Films that contain lead: work function, surface energy and density of states near the Fermi level

This table records the work function, surface energy and density of states near the Fermi level obtained for 8 films that contain lead. All values were calculated with r2SCAN in the unnamed plane-wave code.

| crystal | crystal structure | film | work function (eV) | surface energy (J/m²) | DOS within 0.2 eV of the Fermi level (states/eV per atom) |
|---|---|---|---|---|---|
| YScPb(100) | I4/mmm | 6.7 Å | 3.498 | 1.26 | 1.24 |
| RhPb(10-10) | P6/mmm | 16.4 Å | 4.068 | 1.13 | 0.48 |
| PbBi(110) | P4/mmm | 5.0 Å | 3.586 | 0.23 | 0.44 |
| YPb3(111) | Cu3Au type | 14.1 Å | 3.722 | 0.42 | 0.55 |
| Si3Sn2Pb3(11-20) | P3m1 | 6.6 Å | 4.343 | 0.25 | 0.26 |
| NaPb3(111) | Cu3Au type | 14.0 Å | 3.649 | 0.34 | 0.39 |
| SiSn2Pb(010) | P2_1/m | 8.9 Å | 4.577 | 0.69 | 0.32 |
| ThPb(11-20) | R-3m | 7.0 Å | 3.165 | 0.95 | 0.94 |

Work function and density of states near the Fermi level tended to move in opposite directions: where the work function was larger, the density of states near the Fermi level was mostly lower. One exception was RhPb(10-10): its work function was larger than that of NaPb3(111) (4.068 eV against 3.649 eV), yet its density of states near the Fermi level was higher (0.48 states/eV per atom against 0.39 states/eV per atom). SiSn2Pb(010) had the largest work function in the table (4.577 eV), and ThPb(11-20) had the smallest work function (3.165 eV).